**Data brief: density, formation energy and volume per atom of crystals of space group P3m1**

For 9 crystals of space group P3m1, the density, formation energy and volume per atom were calculated with PBEsol using GPAW. The results are tabulated below. The mean atomic masses were derived from the formulas alone. These calculations did not show whether all of these crystals can be made, and some exist only on paper.

```
crystal       density (g/cm³)  formation energy (eV/atom)  volume per atom (Å³)  mean atomic mass (u)
ZrVSnC                   6.05                      0.8396                 18.73                    68
Si9Ge2C                  2.99                      0.1937                 18.96                    34
Ga2BSb2As                5.64                      0.0741                 22.99                    78
GaInAs2                  5.44                     -0.2215                 25.52                    84
Al3In3P2N4               4.69                     -0.3457                 16.03                    45
Cd2HgTe2Se               6.54                     -0.3536                 32.12                   127
Ni3PtSiGe               10.43                     -0.4180                 12.53                    79
Zn2Cd2Te2SeS             5.55                     -0.5077                 27.01                    90
MgPbTeSe                 5.33                     -0.5908                 34.15                   110
```

MgPbTeSe had the largest volume per atom, at 34.15 Å³, and Ni3PtSiGe the smallest, at 12.53 Å³. The volume per atom mostly rose with the mean atomic mass across the table. An exception appeared between Ni3PtSiGe and Si9Ge2C. The mean atomic mass was 79 u for Ni3PtSiGe and 34 u for Si9Ge2C, but the volume per atom was 12.53 Å³ and 18.96 Å³, so the volume per atom of Ni3PtSiGe was smaller. The mean atomic mass hardly differed between Ga2BSb2As (78 u) and Ni3PtSiGe (79 u), while the volume per atom did: 22.99 Å³ against 12.53 Å³.